The volume per atom and density given below were computed for 9 crystals of three elements at the SevenNet-l3i5 level, with SevenNet used for all runs.

| crystal | structure | volume per atom (Å³) | density (g/cm³) |
|---|---|---|---|
| MnNiSb | I-4m2 | 17.06 | 7.6 |
| LuOF | R-3m | 12.64 | 9.2 |
| LaTiO3 | R-3c | 12.47 | 6.3 |
| TiAl6Ru3 | Amm2 | 14.35 | 5.9 |
| Fe3Co4Ni5 | Pmm2 | 10.98 | 8.8 |
| TiGeO4 | Pmn2_1 | 10.23 | 5.0 |
| ZrSi3O8 | P3 | 19.02 | 2.2 |
| Sr2PdO3 | Immm | 15.64 | 5.8 |
| ZnCdO2 | R-3m | 11.89 | 7.3 |

In this set of crystals, density and volume per atom do not appear to be related in any clear way. For reference, density equals mean atomic mass over volume per atom. If u and Å³ are used, a factor of 1.6605 gives the result in g/cm³. The largest volume per atom in the table is found for ZrSi3O8 (19.02 Å³), and the smallest volume per atom for TiGeO4 (10.23 Å³).